**Crystals that contain zinc and their calculated band gap and formation energy**

Below are calculated values of the band gap and formation energy for 10 crystals that contain zinc, obtained with PBE in Quantum ESPRESSO 7.5. PBE usually gives band gaps smaller than those measured.

```
crystal       structure  band gap (eV)  formation energy (eV/atom)
ScZn2Al2InO8         Pm          2.372                     -2.3526
CaZnO2            P-6m2          0.787                     -2.0196
MgZn3O4          Pmn2_1          1.187                     -1.7214
Zn5CuO6            P3m1          0.000                     -1.2314
MgZn2Br6          P-3m1          2.533                     -0.9183
MgZn2CdTe4         P3m1          0.994                     -0.5534
ZnS           NiAs type          0.403                     -0.4769
ZnNiCu2          P4/mmm          0.000                     -0.1199
ZnCu4              I4/m          0.000                     -0.0501
Mg14ZnGa           Amm2          0.000                     -0.0202
```

As a rule, though not in every case, the crystals with a larger band gap are those with a lower formation energy. A counterexample is MgZn2Br6, whose band gap (2.533 eV) is larger than that of CaZnO2 (0.787 eV) but whose formation energy (-0.9183 eV/atom) is higher than the value for CaZnO2 (-2.0196 eV/atom). For the 4 crystals that contain oxygen, the mean formation energy comes to -1.8313 eV/atom, and for the rest it comes to -0.3565 eV/atom. The highest formation energy in the table belongs to Mg14ZnGa, at -0.0202 eV/atom, while ScZn2Al2InO8 has the lowest, at -2.3526 eV/atom.